Below are the calculated gap between filled and empty levels and maximum atomic spin moment of 15 point defects in crystals that contain vanadium. All values come from PBE calculations in CP2K 2026.2. The crystal structures were relaxed beforehand with PBEsol.

```
crystal    crystal structure                                                               defect  gap between filled and empty levels (eV)  max. spin moment of an atom (μB)
VSeO4                 P2_1/c                                                             6.25% Cl                                      0.00                               1.5
HfTiV2O8                  Cm                            V vacancy (5-fold site), cell of 35 atoms                                      0.38                               0.8
ZrVF6                  Fm-3m                                           Ta-doped, cell of 32 atoms                                      0.26                               2.9
K2V2MnO7             P-42_1m                                          V vacancy, cell of 23 atoms                                      0.00                               4.3
VPbO3                   P4mm                                            N-doped, cell of 30 atoms                                      0.25                               1.0
LiVO3                    R-3                                                             12.5% Pb                                      0.44                               0.7
V2Pb3O8                   C2                                           Al-doped, cell of 26 atoms                                      0.00                               0.4
V2AuSbO7                  C2                                                             16.7% Ti                                      0.00                               0.4
LiMgVO4                 Cmcm                                           Pt-doped, cell of 28 atoms                                      0.22                               0.3
Hf2TiVO8                  Pm                            O vacancy (site 6 of 8), cell of 23 atoms                                      0.22                               1.1
NbVO5                     Cc                                           Cl-doped, cell of 28 atoms                                      0.48                               0.8
VZn2AsO7                  Cm                                           Br-doped, cell of 33 atoms                                      0.48                               1.0
Mg3VN3                  Cmcm                                            S-doped, cell of 28 atoms                                      0.00                               0.9
Na3VO4                 I-42m  Mo-doped, +2.4% biaxial strain in the (001) plane, cell of 32 atoms                                      0.39                               0.8
Ta2NbVO10                 Pm                                                                 5% N                                      1.07                               0.8
```

Among these crystals, the maximum atomic spin moment is largest for the V vacancy in K2V2MnO7, at 4.3 μB, and smallest for Pt-doped LiMgVO4, at 0.3 μB. In this table, the maximum atomic spin moment and the gap between filled and empty levels show no clear relation.